Calculated values of lattice parameter a and formation energy for 7 crystals of space group P321 that contain carbon follow. Method: PBEsol. Program: VASP.

```
crystal     a (Å)  formation energy (eV/atom)
Si3SnC2      5.94                      0.2826
Si3Sn2C      6.60                      0.2113
TaNbC2       5.25                     -0.1287
TaNbCN       5.23                     -0.7895
SnCO4        4.64                     -0.8102
Zr3Hf3C4N2   5.58                     -1.1649
CaCO3        4.98                     -2.3530
```

Crystals with a larger lattice parameter a mostly have a higher formation energy. Zr3Hf3C4N2 and TaNbCN run against the tendency. Zr3Hf3C4N2 has the larger lattice parameter a, 5.58 Å against 5.23 Å, yet the lower formation energy, -1.1649 eV/atom against -0.7895 eV/atom. The highest formation energy belongs to Si3SnC2 (0.2826 eV/atom), the lowest formation energy to CaCO3 (-2.3530 eV/atom).